Results for crystals that contain lead: elastic constant C12 and mean nearest-neighbour distance

My calculations with MACE-MPA-0 in MACE gave the elastic constant C12 and mean nearest-neighbour distance of the 11 crystals that contain lead shown in the table.

```
crystal,structure,C12 (GPa),mean nearest-neighbour distance (Å)
KPbCl3,cubic perovskite,8.7,3.0882
SrMnPbBi,I4/mmm,22.0,3.0878
CdPbTeSe,R3m,32.7,3.0128
SnPb2SeS2,P3m1,28.5,2.9844
NdAuPb,P6_3mc,70.9,2.9758
AlAgPbTe4,I-4,17.8,2.7230
BaSrPb2O6,Fm-3m,53.7,2.3386
Ba2SnPbO6,Fm-3m,67.6,2.2787
Ag2SnPbO4,P-6m2,82.9,2.2178
Nb3SnPb2O9,P4/mmm,135.0,2.2072
TiSnPb2O6,P4/mmm,109.2,2.1526
```

At the top of the range for mean nearest-neighbour distance is KPbCl3 with 3.0882 Å, and at the bottom is TiSnPb2O6 with 2.1526 Å. In general I found that a larger mean nearest-neighbour distance goes together with a lower elastic constant C12, but not in every case. I noticed at least one case that does not fit. With 3.0128 Å, the mean nearest-neighbour distance of CdPbTeSe is larger than the 2.7230 Å of AlAgPbTe4, but the elastic constant C12 of CdPbTeSe is higher, at 32.7 GPa against 17.8 GPa.